Exercise: density of states near the Fermi level and work function of films with (110) faces

Below are 7 films with (110) faces. Their density of states near the Fermi level and work function were computed at the PBE level with VASP. All crystal structures had been optimized with PBEsol before the calculations.

| crystal | crystal structure | film | DOS within 0.2 eV of the Fermi level (states/eV per atom) | work function (eV) |
|---|---|---|---|---|
| FePt(110) | P4/mmm | 7.6 Å | 1.098 | 5.0 |
| TiAl(110) | – | 10 Å, Al at the surface | 0.891 | 4.0 |
| YRh(110) | CsCl type | 7.2 Å | 0.644 | 3.7 |
| Al2CoNi(110) | P4/mmm | 8.0 Å | 0.613 | 4.8 |
| Li3Cd(110) | Fm-3m | 11.6 Å | 0.491 | 3.4 |
| YAlSi(110) | Cmcm | 14.8 Å | 0.453 | 4.0 |
| LaB6(110) | Pm-3m | 11.7 Å | 0.209 | 5.0 |

Now we compare the work function with the density of states near the Fermi level. In this table, no clear relation between them can be seen.